### Computed volume per atom and minimum optical phonon frequency for a set of crystals that contain scandium

With MACE 0.3.16, the volume per atom and minimum optical phonon frequency were computed at the MACE-MPA-0 level for 9 crystals that contain scandium, which are collected in the following table. The mean atomic mass is not a calculated result but follows directly from the chemical formula.

```
crystal             volume per atom (Å³)  mean atomic mass (u)  min. optical phonon at Γ (cm⁻¹)
ScRe6Ge6 (P6/mmm)                   16.0                122.92                           -51.77
BaSc2SnO6 (P4/mmm)                  14.1                 44.19                          -181.96
Sr3Sc2HfO9 (P-3m1)                  14.1                 45.02                          -125.05
ScSb5O12 (R-3m)                     13.8                 46.99                          -169.15
SrSc2SnO6 (R32)                     13.4                 39.22                          -175.82
MgSc2PbO6 (P-6m2)                   12.9                 41.74                           -83.35
LiScIr4O8 (F-43m)                   11.8                 67.77                            80.69
ScAl3Cu2O8 (R-3m)                   10.3                 27.21                           138.48
ScCoO3 (R-3c)                       10.1                 30.38                          -224.52
```

Crystals with a larger volume per atom tend to have a higher mean atomic mass as well. Against this tendency, the mean atomic mass of BaSc2SnO6 (44.19 u) is lower than that of LiScIr4O8 (67.77 u), even though the volume per atom of BaSc2SnO6 (14.1 Å³) is larger than that of LiScIr4O8 (11.8 Å³). Among the listed crystals, the volume per atom of ScRe6Ge6 is largest and that of ScCoO3 is smallest, with 16.0 Å³ and 10.1 Å³ respectively. In the phonon table, imaginary frequencies are listed as negative values. A negative entry indicates that the structure is not stable in this form. Whether each of these crystals can actually be made is not established by such calculations, and some are known only on paper.